Below are change in volume per atom and distance to the site's neighbours for 9 point defects in crystals that contain niobium. The values were computed with PET-OMat-S, using UPET 0.3.1.

| crystal | crystal structure | defect | change in volume (%) | mean distance to neighbours (Å) |
|---|---|---|---|---|
| Nb2W2Mo | Cm | 16.7% Zr | 1.1 | 2.8529 |
| NbFeP | half-Heusler | 25% Te | 5.6 | 2.5002 |
| TaNb2N3 | P-6m2 | 16.7% C | 0.9 | 2.2447 |
| Nb3Ga | Pm-3n | Sn-doped, cell of 32 atoms | 1.1 | 2.9815 |
| TiNbC2 | R-3m | W-doped, cell of 28 atoms | 0.1 | 2.1845 |
| NbW2Mo2C5 | P3m1 | Mn-doped, cell of 40 atoms | −1.1 | 2.1588 |
| NbN | WC type | Sb-doped, cell of 36 atoms | 1.5 | 2.4041 |
| TaNbVN3 | P-6 | 11.1% S | 5.5 | 2.3455 |
| TiTaNb2C2 | P3m1 | 25% W | −0.4 | 2.1378 |

Sn-doped Nb3Ga has the largest distance to the site's neighbours in the table (2.9815 Å), TiTaNb2C2 with 25% W the smallest (2.1378 Å). The table shows a tendency toward a larger change in volume per atom in crystals with a larger distance to the site's neighbours. Compare Nb2W2Mo with 16.7% Zr and TaNbVN3 with 11.1% S: distance to the site's neighbours 2.8529 Å against 2.3455 Å, change in volume per atom 1.1 % against 5.5 %. Here the larger distance to the site's neighbours comes with a change in volume per atom that is smaller.